# Summary of computed formation energy and net spin moment per atom for crystals of space group C2 that contain antimony

Calculations with PBE, carried out in VASP, gave the formation energy and net spin moment per atom of 6 crystals of space group C2 that contain antimony shown in the table. The mean atomic mass column was determined from the composition alone and did not depend on the calculations.

<table>
<tr><th>crystal</th><th>formation energy (eV/atom)</th><th>mean atomic mass (u)</th><th>net moment per atom (μB)</th></tr>
<tr><td>MnZnSb2O7</td><td>−1.312</td><td>43</td><td>0.45</td></tr>
<tr><td>V3Al3Bi2Sb</td><td>0.124</td><td>86</td><td>0.20</td></tr>
<tr><td>V3Al3BiSb2</td><td>0.022</td><td>76</td><td>0.17</td></tr>
<tr><td>Li8V2SbAsO12</td><td>−1.983</td><td>23</td><td>0.17</td></tr>
<tr><td>Li4VSbO6</td><td>−1.997</td><td>25</td><td>0.17</td></tr>
<tr><td>Ni2Cu13Sb12</td><td>0.020</td><td>89</td><td>0.00</td></tr>
</table>

In this set of crystals, the net spin moment per atom varied without any apparent dependence on the mean atomic mass. A mean net spin moment per atom of 0.26 μB was found for the 3 crystals that contain oxygen, against 0.12 μB for the others.